The table below lists the change in volume per atom and distance to the site's neighbours of 10 point defects in crystals that contain tin. All values were calculated with GFN1-xTB in tblite.

```
crystal   crystal structure                                           defect  change in volume (%)  mean distance to neighbours (Å)
Si5GeSn4                R3m                                          6.67% P                  -0.5                           2.5262
SiSn                   P3m1                                           25% Al                  -0.1                           2.5298
Ge11Sn                 P3m1                        P-doped, cell of 48 atoms                  -0.3                           2.5356
Ge5Sn3               Pmc2_1                                           10% As                   0.2                           2.5763
Si7Sn                    R3                       Ga-doped, cell of 32 atoms                   0.8                           2.5934
Si6GeSn5               P3m1                       Sb-doped, cell of 36 atoms                  -0.5                           2.6549
Si2Sn                  F222  25% Bi, +1.6% biaxial strain in the (110) plane                   1.2                           2.6864
SiGe3Sn2               P3m1                       Bi-doped, cell of 36 atoms                   0.4                           2.7233
GeSn               wurtzite                                           25% Sb                   4.5                           2.8261
Si2Ge5Sn                R3m                                         12.5% Sb                  -1.4                           2.8285
```

Ordering the crystals by change in volume per atom did not bring their distance to the site's neighbours into any evident pattern.